The following values of maximum gap near the Fermi level, distance to the site's neighbours and change in volume per atom were computed for 8 point defects in crystals that contain niobium. All calculations were performed with r2SCAN in the unnamed plane-wave code.

```json
[
  {"crystal": "Li2TaNbO6", "crystal structure": "R3", "defect": "W-doped, cell of 40 atoms", "max. gap near the Fermi level (eV)": 3.4, "mean distance to neighbours (Å)": 1.95, "change in volume (%)": -0.276},
  {"crystal": "Ba3Nb2O8", "crystal structure": "R-3m", "defect": "Sn-doped, cell of 26 atoms", "max. gap near the Fermi level (eV)": 4.2, "mean distance to neighbours (Å)": 1.95, "change in volume (%)": 0.208},
  {"crystal": "NbGaO4", "crystal structure": "P2/c", "defect": "Mo-doped, cell of 48 atoms", "max. gap near the Fermi level (eV)": 2.3, "mean distance to neighbours (Å)": 1.98, "change in volume (%)": -0.103},
  {"crystal": "Nb2O5", "crystal structure": "C2/c", "defect": "Sb-doped, cell of 42 atoms", "max. gap near the Fermi level (eV)": 3.1, "mean distance to neighbours (Å)": 1.99, "change in volume (%)": -0.361},
  {"crystal": "YNbO4", "crystal structure": "P2/c", "defect": "Ti-doped, cell of 24 atoms", "max. gap near the Fermi level (eV)": 2.9, "mean distance to neighbours (Å)": 2.34, "change in volume (%)": -1.248},
  {"crystal": "NbInO4", "crystal structure": "P2/c", "defect": "S-doped, cell of 24 atoms", "max. gap near the Fermi level (eV)": 2.9, "mean distance to neighbours (Å)": 2.39, "change in volume (%)": 4.746},
  {"crystal": "KNbO3", "crystal structure": "P4mm", "defect": "Se-doped, cell of 40 atoms", "max. gap near the Fermi level (eV)": 1.0, "mean distance to neighbours (Å)": 2.42, "change in volume (%)": 4.571},
  {"crystal": "LiNbO2", "crystal structure": "P6_3/mmc", "defect": "25% Se", "max. gap near the Fermi level (eV)": 1.0, "mean distance to neighbours (Å)": 2.61, "change in volume (%)": 20.139}
]
```

Crystals with a larger maximum gap near the Fermi level are generally found to have a smaller distance to the site's neighbours, although the trend is not followed in every case. If Ti-doped YNbO4 is compared with Mo-doped NbGaO4, the tendency is seen to be reversed. The maximum gap near the Fermi level of Ti-doped YNbO4 (2.9 eV) is larger than that of Mo-doped NbGaO4 (2.3 eV), whereas its distance to the site's neighbours (2.34 Å) is larger than that of Mo-doped NbGaO4 (1.98 Å).